### Results for films that contain indium: work function and density of states near the Fermi level

Calculated with PBE+D3 in GPAW, the work function and density of states near the Fermi level of 7 films that contain indium are collected in the table below. The geometries used here were relaxed with PBEsol in an earlier step.

\begin{tabular}{lrrrr}
\hline
crystal & crystal structure & film & work function (eV) & DOS within 0.2 eV of the Fermi level (states/eV per atom) \\
\hline
LiInCuAu(110) & F-43m & 8.8 Å & 3.73 & 0.38 \\
Li5Al9In6(111) & – & 12 Å, In at the surface & 3.80 & 0.38 \\
In2Cd(001) & C2/m & 22.8 Å & 3.97 & 0.44 \\
GaIn2Sb2N(100) & I-4m2 & 8.2 Å & 3.99 & 0.17 \\
MgIn2Sb(010) & Cm & 10.3 Å & 4.11 & 0.41 \\
Ga2InSb2As(100) & I-4m2 & 8.3 Å & 4.30 & 0.45 \\
In2AgAuO4(11-20) & P-6m2 & 6.6 Å & 4.65 & 0.07 \\
\hline
\end{tabular}

Across the table, the density of states near the Fermi level says little about the work function. Ga2InSb2As(100) has the highest density of states near the Fermi level, 0.45 states/eV per atom, while In2AgAuO4(11-20) has the lowest, 0.07 states/eV per atom.